# Table of band gaps for crystals that contain gallium

Calculations with LDA in GPAW 26.7.0 supplied the band gaps of the 12 crystals that contain gallium shown in the table. A relaxation with r2SCAN preceded these calculations and supplied the crystal structures. The column for mean atomic mass reflects only the formula of each crystal, not any calculated property.

| crystal | structure | mean atomic mass (u) | band gap (eV) |
|---|---|---|---|
| Ga5GeSn2 | P3m1 | 82 | 0.000 |
| Ga3Fe | P4_2/mnm | 66 | 0.439 |
| Al2Ga2SbAs2P | Aem2 | 62 | 0.598 |
| GaIn5P6 | P3m1 | 69 | 0.298 |
| Al2GaN3 | P-3m1 | 28 | 2.689 |
| Ba2GaOsO6 | Fm-3m | 63 | 0.000 |
| AlGa2In2Sb5 | C222_1 | 100 | 0.000 |
| AlGa2B3N6 | Cm | 24 | 3.010 |
| AlGa3InBP6 | P1 | 46 | 1.179 |
| AlGaAg2Se4 | I-4 | 79 | 0.577 |
| AlGa6InSb8 | F-43m | 96 | 0.000 |
| ScGa2InO6 | P-3m1 | 40 | 2.138 |

Averaged over the 3 crystals that contain antimony, the band gap is 0.199 eV, compared with 1.148 eV for the remaining entries. In most pairs of crystals, the one whose mean atomic mass is higher has the smaller band gap. One departure from the trend concerns AlGaAg2Se4 and Ba2GaOsO6. The mean atomic mass is 79 u for AlGaAg2Se4 and 63 u for Ba2GaOsO6, while the band gap is 0.577 eV and 0.000 eV respectively, so the band gap of AlGaAg2Se4 is larger.